**Calculated maximum zone-centre phonon frequency without LO shift, minimum optical phonon frequency and mean nearest-neighbour distance of crystals of two elements**

Listed below are 13 crystals of two elements with their maximum zone-centre phonon frequency without LO shift, minimum optical phonon frequency and mean nearest-neighbour distance. The values were calculated in MACE at the MACE-MPA-0 level.

| crystal | structure | max. phonon at Γ, no LO shift (cm⁻¹) | min. optical phonon at Γ (cm⁻¹) | mean nearest-neighbour distance (Å) |
|---|---|---|---|---|
| NaIn2 | I4/mmm | 131.81 | 57 | 3.3162 |
| Co3Pt | Cu3Au type | 190.86 | 95 | 2.5885 |
| MgSi2 | CdI2 type | 384.30 | 127 | 2.5322 |
| CuAu7 | C2/m | 152.20 | 43 | 2.8558 |
| NaGa4 | I4/mmm | 217.64 | 37 | 2.7251 |
| Fe5Ni | R-3m | 231.78 | 69 | 2.3659 |
| LuMg2 | P6_3/mmc | 213.61 | 28 | 3.2448 |
| Si2Ge3 | R3m | 388.51 | 53 | 2.4065 |
| Si2Ge | P-3m1 | 415.60 | 78 | 2.3757 |
| PtRu2 | I4/mmm | 214.83 | 103 | 2.6490 |
| InSn3 | Cu3Au type | 96.92 | 26 | 3.3864 |
| Co4Ir | I4/mmm | 218.81 | 100 | 2.5022 |
| NbMo | R-3m | 238.79 | 144 | 2.7382 |

In most cases, a larger mean nearest-neighbour distance went with a lower maximum zone-centre phonon frequency without LO shift. The tendency did not hold for NbMo and Co3Pt. NbMo had a mean nearest-neighbour distance of 2.7382 Å and a maximum zone-centre phonon frequency without LO shift of 238.79 cm⁻¹, while Co3Pt had 2.5885 Å and 190.86 cm⁻¹, so the larger mean nearest-neighbour distance came with the higher maximum zone-centre phonon frequency without LO shift. A further exception was found for MgSi2 and Fe5Ni: MgSi2 had the larger mean nearest-neighbour distance (2.5322 Å against 2.3659 Å), yet its maximum zone-centre phonon frequency without LO shift was higher than that of Fe5Ni (384.30 cm⁻¹ against 231.78 cm⁻¹). Of the crystals in the table, InSn3 had the largest mean nearest-neighbour distance, at 3.3864 Å, and Fe5Ni the smallest, at 2.3659 Å. Fe5Ni and Si2Ge had nearly the same mean nearest-neighbour distance, 2.3659 Å and 2.3757 Å, but clearly different maximum zone-centre phonon frequencies without LO shift, 231.78 cm⁻¹ and 415.60 cm⁻¹.